Using VASP 6.6.1 at the PBE level, we calculated the ionisation energy, surface energy and band gap of 11 films with (100) faces. The table summarizes the results.

```
crystal          crystal structure    film  ionisation energy (eV)  surface energy (J/m²)  band gap (eV)
LiBeAs(100)                 P4/nmm  11.3 Å                   4.178                    0.6           1.21
Ga3BiAs2(100)                I-4m2   8.5 Å                   4.277                    0.4           0.25
SnPb4S5(100)                I4/mmm   8.5 Å                   4.500                    0.2           1.20
Ga2In3As5(100)               I-4m2   8.5 Å                   4.851                    0.5           0.79
Al2BN3(100)                 Cmc2_1   8.9 Å                   4.902                    2.6           2.73
SrZrTiPbO6(100)                I-4   5.7 Å                   4.963                    0.7           3.23
Li3PSe4(100)                 I-42m   6.0 Å                   5.216                    0.3           1.90
In5AsP4(100)                  Imm2   4.2 Å                   5.331                    0.4           1.77
ZnO(100)                  P4_2/mnm   5.6 Å                   5.424                    0.5           1.37
Mg2SnO4(100)                  Pbam   5.2 Å                   6.598                    1.4           2.00
SiO2(100)                 P4_32_12   5.1 Å                   8.545                    0.7           5.56
```

Among these crystals, the band gap of SiO2(100) is largest, at 5.56 eV. That of Ga3BiAs2(100) is smallest, at 0.25 eV. A higher ionisation energy mostly goes with a larger band gap.

ZnO(100) departs from this trend: its ionisation energy of 5.424 eV exceeds the 4.902 eV of Al2BN3(100), yet its band gap of 1.37 eV is smaller than the 2.73 eV of Al2BN3(100). A further exception is Ga2In3As5(100): its ionisation energy is higher than that of LiBeAs(100) (4.851 eV against 4.178 eV), yet its band gap is smaller (0.79 eV against 1.21 eV). A mean band gap of 3.04 eV is found for the 4 crystals that contain oxygen, against 1.41 eV for all others.